Computed electron affinity and minimum direct gap for a set of sheets that contain antimony

The following table contains calculated electron affinity and minimum direct gap for 18 sheets that contain antimony. All calculations used HSE06 and were run in VASP. All calculations used structures that had been relaxed beforehand with PBE+D3(BJ).

```
crystal               form  electron affinity (eV)  minimum direct gap (eV)
BiSb3Te5Se    single layer                    4.19                     1.35
Sb4Te3Se3     single layer                    4.39                     1.26
Sb2S3             3 layers                    5.04                     0.73
Sb2Te3            3 layers                    4.31                     0.43
Sb2TeSeS      single layer                    4.33                     1.31
BiSb3Te6          3 layers                    4.26                     0.51
Bi3SbTe6      single layer                    4.23                     1.55
SbBrO             2 layers                    4.86                     3.11
BiSb3Te2Se4       2 layers                    4.60                     0.85
Bi3SbTe3Se3       2 layers                    4.67                     0.76
MgSbSe3           3 layers                    4.75                     1.85
Sb2Se3            2 layers                    4.10                     1.35
Bi2Sb2Te3Se3      2 layers                    4.58                     0.67
BiSbTe3           2 layers                    4.25                     0.75
Sb2Te2O       single layer                    3.59                     1.50
Bi2Sb2Te5Se   single layer                    4.31                     1.38
SbBr3             4 layers                    4.13                     2.94
BiSb3Te4Se2   single layer                    4.19                     1.36
```

Sb2S3 shows the largest electron affinity of all entries, 5.04 eV. At the other end of the range lies Sb2Te2O, with 3.59 eV. The electron affinity and the minimum direct gap do not appear to be correlated in any obvious way for these crystals.